**Results for crystals that contain hydrogen: density, Fermi velocity and volume per atom**

The table lists the density, Fermi velocity and volume per atom of 8 crystals that contain hydrogen, as calculated at the revPBE level with GPAW.

| crystal | density (g/cm³) | mean Fermi velocity (×10⁵ m/s) | volume per atom (Å³) |
|---|---|---|---|
| PtH (rock salt) | 17.4 | 7.07 | 9.346 |
| LuH2 (fluorite) | 9.1 | 7.16 | 10.732 |
| NiH (rock salt) | 7.6 | 3.98 | 6.550 |
| NbH2 (fluorite) | 6.6 | 5.30 | 7.927 |
| ZrH (P4_2/mmc) | 5.8 | 3.08 | 13.241 |
| VH (rock salt) | 5.5 | 2.84 | 7.824 |
| VH2 (fluorite) | 4.6 | 3.25 | 6.355 |
| TiH2 (fluorite) | 3.8 | 1.88 | 7.310 |

Where the Fermi velocity is higher, the density is mostly higher too. Not every pair fits. For LuH2 the Fermi velocity is 7.16 ×10⁵ m/s and the density is 9.1 g/cm³. For PtH they are 7.07 ×10⁵ m/s and 17.4 g/cm³. The density of LuH2 is lower, although its Fermi velocity is higher. The Fermi velocity of PtH, 7.07 ×10⁵ m/s, is close to that of LuH2, 7.16 ×10⁵ m/s. The density, however, is 17.4 g/cm³ for PtH and 9.1 g/cm³ for LuH2.